Calculated volume per atom and Fermi velocity for crystals that contain iridium

Below are volume per atom and Fermi velocity of 9 crystals that contain iridium. None of the values is measured. They were computed in VASP 6.6.1 with PBEsol.

```
crystal,volume per atom (Å³),mean Fermi velocity (×10⁵ m/s)
LiAl2Ir (Heusler),13.5,7.795
Ga2IrRu (Heusler),13.5,7.342
GaCu2Ir (Heusler),12.8,6.798
IrRu2 (CdI2 type),13.6,5.957
IrMo3 (P-6m2),15.1,4.158
Al2FeIr (Heusler),12.5,3.938
PtIr (WC type),14.6,3.366
NiCuIr (P3m1),12.2,2.773
CuPtIr (half-Heusler),15.2,2.402
```

At the top of the Fermi velocity range is LiAl2Ir, with 7.795 ×10⁵ m/s. At the bottom is CuPtIr, with 2.402 ×10⁵ m/s. In this set, the volume per atom does not follow the Fermi velocity in any clear way.